# Band gap, effective hole mass and effective electron mass in a set of crystals that contain magnesium

The band gap, effective hole mass and effective electron mass shown below were not measured but calculated, with LDA in GPAW, for 14 crystals that contain magnesium. The geometry of each crystal was taken from a previous relaxation, which used PBE as its method. The mean atomic mass is listed only for comparison, since it can be found from the formula without any calculation.

```
crystal	structure	band gap (eV)	hole mass (mₑ)	electron mass (mₑ)	mean atomic mass (u)
Mg3HgS4	P3m1	1.0	0.42	0.171	50
MgAlInS4	Imma	1.5	0.81	0.360	42
MgZnO2	R-3m	2.4	1.09	0.261	30
MgZnSn2O6	R3	1.7	2.15	0.224	42
LaMgTlMoO6	F-43m	1.1	1.04	0.937	56
Mg6TeSe4S	P3m1	1.3	0.49	0.189	52
Mg3Se2S	P3m1	2.3	0.52	0.195	44
MgSc6HfO12	C2	3.7	2.90	0.722	33
MgS	P6_3mc	3.1	0.72	0.246	28
Mg2AlIn3S8	R-3m	1.4	0.70	0.380	48
MgZn5O6	P31m	1.1	0.56	0.181	37
Mg2ZnO3	P-3m1	2.9	1.07	0.300	27
MgCd2Se2S	I-4m2	1.0	0.27	0.109	73
MgZn2CdO4	Amm2	0.6	0.47	0.169	41
```

There is a clear trend between the effective electron mass and the effective hole mass. On the whole, the crystals with a larger effective electron mass also show a larger effective hole mass. We should not expect the rule to hold for every pair. For Mg2AlIn3S8 and MgZnSn2O6, the effective electron mass values are 0.380 mₑ and 0.224 mₑ, so Mg2AlIn3S8 has the larger one, but the effective hole mass values are 0.70 mₑ and 2.15 mₑ, and the effective hole mass of Mg2AlIn3S8 is smaller. Of all the crystals listed, MgSc6HfO12 has the largest effective hole mass (2.90 mₑ) and MgCd2Se2S the smallest (0.27 mₑ). Among the crystals listed, 7 contain sulfur. Their effective hole mass averages 0.56 mₑ, compared with 1.33 mₑ for the others.